Here we look at 15 crystals that contain oxygen. For each one, the formation energy and volume per atom were computed with PBEsol, using ABINIT 10.8.3, and the results are collected in the table.

| crystal | structure | formation energy (eV/atom) | volume per atom (Å³) |
|---|---|---|---|
| ZrO2 | P4_2/nmc | -3.506 | 11.072 |
| BaTi2SnO6 | Amm2 | -2.790 | 12.594 |
| MgTi2GeO6 | R3 | -2.629 | 10.861 |
| VAlO4 | I4_1/a | -2.493 | 9.819 |
| LiBO2 | P2_1/c | -2.425 | 9.284 |
| NbInO4 | P2/c | -2.301 | 12.052 |
| Li3AlGa2O6 | Cm | -2.091 | 10.541 |
| K2NbRuO6 | Fm-3m | -1.942 | 11.998 |
| Ga2O3 | R-3 | -1.863 | 10.166 |
| MgIn4CdO8 | F-43m | -1.697 | 13.385 |
| Na2GeTeO6 | R3 | -1.559 | 12.230 |
| K3NaTe2O6 | P-3 | -1.467 | 18.114 |
| RbNaLi2O2 | Pmn2_1 | -1.414 | 15.697 |
| Cs2CuAuO4 | Amm2 | -0.939 | 22.857 |
| CsClO3 | Pnma | -0.851 | 22.256 |

Scanning the volume per atom column, you will find the largest value for Cs2CuAuO4, at 22.857 Å³, and the smallest for LiBO2, at 9.284 Å³. There is a tendency here, though not a strict law. A higher formation energy generally goes with a larger volume per atom. Not every pair follows this rule. Ga2O3 has a higher formation energy than BaTi2SnO6 (-1.863 eV/atom against -2.790 eV/atom), yet its volume per atom is smaller: 10.166 Å³ against 12.594 Å³.